## Table of crystals of space group Fm-3m that contain oxygen with their lattice parameter a, band gap and formation energy

For 9 crystals of space group Fm-3m that contain oxygen, the table gives the lattice parameter a, band gap and formation energy that PBEsol calculations in Quantum ESPRESSO 7.5 yield.

```
crystal    a (Å)  band gap (eV)  formation energy (eV/atom)
SrIrPb2O6   8.41           0.00                     -1.2529
Ba2FeCuO6   7.84           0.00                     -1.7220
Sr2MoPbO6   8.53           0.33                     -2.1335
ZrTiSn2O6   8.02           1.71                     -2.3514
Li2TaNbO6   7.84           1.97                     -2.5534
La2ScInO6   8.14           2.46                     -2.8735
Ba2ZrSnO6   8.31           4.10                     -2.8764
Sr2HfGeO6   7.87           4.64                     -2.9290
La2HfZnO6   8.03           1.83                     -2.9605
```

When we move to crystals whose band gap is larger, the formation energy mostly becomes lower. The tendency does not hold for La2ScInO6 and La2HfZnO6. Although La2ScInO6 has a larger band gap (2.46 eV against 1.83 eV), its formation energy is higher than that of La2HfZnO6 (-2.8735 eV/atom against -2.9605 eV/atom).